**Computed change in volume per atom and distance to the site's neighbours of nitrogen-doped crystals**

Calculations with PET-OMat-S in UPET 0.3.1 gave the change in volume per atom and distance to the site's neighbours of 9 nitrogen-doped crystals, which are listed in the table.

| crystal | crystal structure | defect | change in volume (%) | mean distance to neighbours (Å) |
|---|---|---|---|---|
| ZrHf2C2 | R-3m | N-doped, cell of 35 atoms | -0.6 | 2.31 |
| CoSbS | P2_13 | N-doped, cell of 24 atoms | -2.6 | 2.22 |
| Zr3HfO8 | Pmm2 | N-doped, cell of 24 atoms | 0.6 | 2.09 |
| TaC | P6_3mc | N-doped, cell of 32 atoms | -0.4 | 2.08 |
| Si4GeSnC4 | P3m1 | N-doped, cell of 30 atoms | 0.0 | 2.00 |
| LaYNb2O8 | C2 | N-doped, cell of 24 atoms | 0.2 | 1.97 |
| TiGe3O8 | Cmmm | N-doped, cell of 24 atoms | 0.7 | 1.96 |
| SiO2 | P1 | N-doped, cell of 24 atoms | 1.4 | 1.69 |
| LaPO4 | I4_1/amd | N-doped, cell of 36 atoms | 0.6 | 1.62 |

In most pairs of crystals, the one with the larger distance to the site's neighbours had the smaller change in volume per atom. An example that did not follow was N-doped Zr3HfO8 against N-doped Si4GeSnC4. The distance to the site's neighbours was 2.09 Å for N-doped Zr3HfO8 and 2.00 Å for N-doped Si4GeSnC4, yet the change in volume per atom of N-doped Zr3HfO8 (0.6 %) was larger than that of N-doped Si4GeSnC4 (0.0 %). The 5 crystals that contain oxygen had a mean distance to the site's neighbours of 1.87 Å, the others one of 2.15 Å. At the two ends of the range of distance to the site's neighbours stood N-doped ZrHf2C2 with 2.31 Å and N-doped LaPO4 with 1.62 Å.